# Crystals that contain tungsten: calculated Young's modulus and mean nearest-neighbour distance

Here you find 7 crystals that contain tungsten with their Young's modulus and mean nearest-neighbour distance, each calculated with PBEsol in VASP.

| crystal | structure | Young's modulus (GPa) | mean nearest-neighbour distance (Å) |
|---|---|---|---|
| GaW3C | Pm-3m | 302.12 | 2.2299 |
| TiWC2 | Pmm2 | 356.37 | 2.1663 |
| WO2 | rutile | 405.90 | 1.9689 |
| Ti2InW | P4/mmm | 185.00 | 2.7578 |
| Ti2TaW3 | P3m1 | 213.92 | 2.7205 |
| NbW2Si6 | C222 | 391.81 | 2.5447 |
| HfWTe8 | P422 | 56.15 | 2.8362 |

You can see a tendency for the Young's modulus to be lower where the mean nearest-neighbour distance is larger. NbW2Si6 does not fit this tendency: its mean nearest-neighbour distance is larger than that of GaW3C (2.5447 Å against 2.2299 Å), yet its Young's modulus is higher, 391.81 GPa against 302.12 GPa. WO2 has the highest Young's modulus in the table, 405.90 GPa, and HfWTe8 has the lowest, 56.15 GPa.